## The effective hole mass and band gap of crystals that contain phosphorus from calculation

I calculated the effective hole mass and band gap of 10 crystals that contain phosphorus with r2SCAN, using VASP 6.6.1, and collect the results in the table below. For the geometries, I used structures relaxed beforehand with a different method, PBE. I obtained the mean atomic mass from the chemical formula alone, not from the calculations.

```
crystal,structure,hole mass (mₑ),mean atomic mass (u),band gap (eV)
Ga6SbAsP4,Cm,0.17,61.6,0.489
Al2Ga5As5P2,R3m,0.19,59.9,1.094
Al12Sb3As8P,Cm,0.25,55.0,1.578
Al2InP2N,I-4m2,0.26,40.8,0.652
Al6BAs6P,Imm2,0.30,46.7,1.223
Al4AsP3,R3m,0.36,34.5,1.669
Al4SbAs2P,Pm,0.37,51.3,1.059
AlGa4P4N,Cm,0.37,44.4,0.752
AlGaPN,Pmc2_1,0.40,35.4,1.117
Na3Li3P2,P3m1,0.62,19.0,1.655
```

Crystals with a higher mean atomic mass tend to have a smaller effective hole mass, although the trend is not strict. An exception is Al4SbAs2P: its mean atomic mass of 51.3 u is higher than that of Al2InP2N (40.8 u), but its effective hole mass is larger, 0.37 mₑ compared with 0.26 mₑ.

I find the largest effective hole mass for Na3Li3P2 (0.62 mₑ) and the smallest effective hole mass for Ga6SbAsP4 (0.17 mₑ). The 6 crystals that contain arsenic have a mean effective hole mass of 0.27 mₑ, compared with 0.41 mₑ for the remaining ones.